The table below lists the minimum optical phonon frequency, mean nearest-neighbour distance and maximum zone-centre phonon frequency without LO shift of 16 crystals that contain sulfur. All values were calculated with PET-OMat-S+D3(BJ) in UPET 0.3.1.

| crystal | min. optical phonon at Γ (cm⁻¹) | mean nearest-neighbour distance (Å) | max. phonon at Γ, no LO shift (cm⁻¹) |
|---|---|---|---|
| Zn3BeSeS3 (R3m) | 82 | 2.215 | 502.05 |
| AsPS3 (P2_1/c) | 32 | 2.165 | 461.35 |
| WMo3S8 (Pmm2) | 26 | 2.399 | 459.80 |
| Mg5TeSe2S2 (R3m) | 31 | 2.515 | 379.59 |
| ZrPtS4 (C2/m) | -84 | 2.448 | 357.51 |
| FeTeS (Pmn2_1) | 115 | 2.343 | 354.54 |
| GeSeS (P6_3mc) | 29 | 2.480 | 352.88 |
| Zr2HfSeS5 (P3m1) | 26 | 2.565 | 345.91 |
| Zr4Se3S5 (P3m1) | 21 | 2.600 | 339.70 |
| GeSnSe3S (P3m1) | 27 | 2.614 | 326.44 |
| GeSnSe2S2 (Pm) | 72 | 2.531 | 324.87 |
| Ga8Te2Se3S3 (P3m1) | 14 | 2.457 | 311.08 |
| In8Se5S3 (Cm) | 19 | 2.593 | 276.79 |
| In4Se3S (Cm) | 40 | 2.617 | 267.82 |
| BiSbS2 (P3m1) | 18 | 2.781 | 262.62 |
| Sb2TeSeS (C2/m) | 43 | 2.828 | 214.75 |

Crystals with a larger mean nearest-neighbour distance mostly have a lower maximum zone-centre phonon frequency without LO shift, though this is a tendency and not a strict rule. The trend does not hold for Zr2HfSeS5 and Ga8Te2Se3S3. The mean nearest-neighbour distance is 2.565 Å for Zr2HfSeS5 and 2.457 Å for Ga8Te2Se3S3, while the maximum zone-centre phonon frequency without LO shift is 345.91 cm⁻¹ and 311.08 cm⁻¹ respectively, so the maximum zone-centre phonon frequency without LO shift of Zr2HfSeS5 is higher. The mean nearest-neighbour distance is largest for Sb2TeSeS (2.828 Å) and smallest for AsPS3 (2.165 Å). In the phonon table, negative frequencies are the usual way of writing imaginary ones. An imaginary frequency means the structure is not stable in this form.